**Calculated volume per atom and minimum direct gap of crystals of space group C2/m**

We computed the volume per atom and minimum direct gap of 11 crystals of space group C2/m with LDA in CP2K 2026.2. The values are listed below. Since LDA usually gives slightly smaller volumes than measured, the densities it gives are slightly too high.

```
crystal     volume per atom (Å³)  minimum direct gap (eV)
Al5InN6                    8.845                     3.26
MgZn2O3                    9.410                     1.76
Sc2Al2InN5                10.106                     1.52
In2O3                     12.989                     0.90
ZrO2                      14.350                     4.63
La4Y2O9                   14.873                     3.89
FeTe2C2N2                 17.590                     0.65
Bi4INO4                   18.297                     0.19
Mg3Te2Se                  23.953                     0.29
SiSn                      25.633                     0.56
Pb2TeSe                   29.457                     0.28
```

The largest minimum direct gap in the table belongs to ZrO2, with 4.63 eV, and the smallest minimum direct gap to Bi4INO4, with 0.19 eV. In most cases, a larger minimum direct gap goes together with a smaller volume per atom. The trend does not hold for ZrO2 and MgZn2O3. Although ZrO2 has the larger minimum direct gap of the two (4.63 eV against 1.76 eV), its volume per atom is larger than that of MgZn2O3 (14.350 Å³ against 9.410 Å³). La4Y2O9 and Sc2Al2InN5 are likewise an exception, since La4Y2O9 has the larger minimum direct gap, 3.89 eV compared with 1.52 eV, but a volume per atom that is larger: 14.873 Å³ compared with 10.106 Å³. For the 3 crystals that contain tellurium, the mean minimum direct gap comes to 0.41 eV. The other crystals give a mean of 2.09 eV.